## Defect formation energy and gap between filled and empty levels of point defects in crystals that contain molybdenum

The table below lists defect formation energy and gap between filled and empty levels for 15 point defects in crystals that contain molybdenum. All values are calculated, using PBE+D3(BJ) in VASP.

| crystal | crystal structure | defect | defect formation energy (eV) | gap between filled and empty levels (eV) |
|---|---|---|---|---|
| WMo3S8 | Pmm2 | W-on-Mo antisite (site 1 of 3), cell of 24 atoms | 0.19 | 0.8 |
| WMoSe3S | P3m1 | W-on-Mo antisite, cell of 24 atoms | 0.26 | 0.7 |
| W3MoS8 | Imm2 | S vacancy (site 2 of 4), cell of 23 atoms | 3.46 | 0.4 |
| WMo3Se4S4 | Cm | S vacancy (site 3 of 4), cell of 23 atoms | 3.41 | 0.3 |
| WMoTeSe3 | P3m1 | Te vacancy, cell of 23 atoms | 2.31 | 0.2 |
| Mo4SeS7 | Pm | S vacancy (site 3 of 7), cell of 23 atoms | 3.36 | 0.2 |
| MoS2 | P6_3/mmc | S vacancy, +1% biaxial strain in the (0001) plane, cell of 23 atoms | 1.91 | 0.1 |
| Mo4Te3S5 | Cm | S vacancy (site 5 of 5), cell of 23 atoms | 3.39 | 0.1 |
| Mo2Se3S | P3m1 | F interstitial, cell of 25 atoms | -0.29 | 0.0 |
| WMoSe4 | P-3m1 | Se-on-W antisite, cell of 36 atoms | 4.66 | 0.0 |
| Mo2TeSe3 | P3m1 | Se-on-Mo antisite (next to 6 Se), cell of 24 atoms | 4.70 | 0.0 |
| MoTeS | P-3m1 | Te vacancy (site 1 of 2), cell of 35 atoms | 2.03 | 0.0 |
| WMoTe4 | P-6m2 | Te-on-W antisite, cell of 24 atoms | 2.70 | 0.0 |
| Mo2TeSeS2 | P3m1 | Te vacancy, cell of 23 atoms | 1.91 | 0.0 |
| W2Mo2Se5S3 | Pm | Cu interstitial, cell of 25 atoms | 1.57 | 0.0 |

- The Se-on-Mo antisite in Mo2TeSe3 has the highest defect formation energy, at 4.70 eV. The F interstitial in Mo2Se3S has the lowest, at -0.29 eV.
- Defect formation energy and gap between filled and empty levels don't seem related here. Neither one tells you much about the other.
- Of these crystals, 11 contain sulfur. Their mean defect formation energy is 1.93 eV, against 3.59 eV for the rest.

For the defects: they are neutral, and atoms go to or come from the pure elements.